# Table of maximum gap near the Fermi level and substitution energy for iridium-doped crystals

VASP 6.6.1 calculations with PBEsol gave the maximum gap near the Fermi level and substitution energy of the 6 iridium-doped crystals tabulated below.

```
crystal    crystal structure                      defect  max. gap near the Fermi level (eV)  substitution energy (eV)
SrTiO3                I4/mcm  Ir-doped, cell of 40 atoms                                 0.4                    11.077
LuScTa2O8                 P2  Ir-doped, cell of 24 atoms                                 2.0                     8.845
MgTa2O6             P4_2/mnm  Ir-doped, cell of 36 atoms                                 1.6                     8.480
MgNb2O6              P-42_1m  Ir-doped, cell of 36 atoms                                 1.0                     7.824
PtN2                    Pa-3  Ir-doped, cell of 24 atoms                                 1.2                     0.380
RuAs2                   Pnnm  Ir-doped, cell of 24 atoms                                 0.4                     0.127
```

The maximum gap near the Fermi level shows no clear dependence on the substitution energy in these data. The energies given are for neutral defects, taking the pure elements as the source and sink of exchanged atoms.